### Table of formation energy and band gap for crystals of space group Imma that contain sulfur

Each row gives the formation energy and band gap of one of 18 crystals of space group Imma that contain sulfur, as calculated with PBEsol in Quantum ESPRESSO.

\begin{tabular}{lrr}
\hline
crystal & formation energy (eV/atom) & band gap (eV) \\
\hline
K2Li2SeS & -1.239 & 2.853 \\
Fe2PS5 & -0.175 & 0.000 \\
TiSnS4 & -0.831 & 0.000 \\
Ca3GeS & -1.133 & 0.594 \\
HfSnS4 & -0.962 & 0.324 \\
YAlS3 & -1.511 & 1.154 \\
Li2HSCl & -1.187 & 3.705 \\
Co2CuS2O2 & -0.649 & 0.000 \\
MgZnSiS4 & -0.778 & 0.382 \\
Al2CdS2O2 & -1.570 & 1.061 \\
BaZrPb2S7 & -0.715 & 0.000 \\
AlGaS3 & -0.717 & 0.000 \\
PtSnS4 & -0.454 & 0.648 \\
PbSnS2 & -0.513 & 0.000 \\
SrRuS3 & -0.843 & 0.000 \\
WS3 & -0.311 & 0.000 \\
K2Li2TeS & -1.140 & 2.624 \\
Pb4SeS3 & -0.553 & 0.168 \\
\hline
\end{tabular}

Nearly equal formation energy does not mean nearly equal band gap. For Ca3GeS and K2Li2TeS the formation energy is −1.133 eV/atom and −1.140 eV/atom, the band gap 0.594 eV and 2.624 eV. Crystals with a higher formation energy mostly have a smaller band gap. PtSnS4 goes against this: its formation energy is higher than that of SrRuS3 (−0.454 eV/atom against −0.843 eV/atom), yet its band gap is larger (0.648 eV against 0.000 eV). Remark: PBEsol usually underestimates band gaps compared with measurement.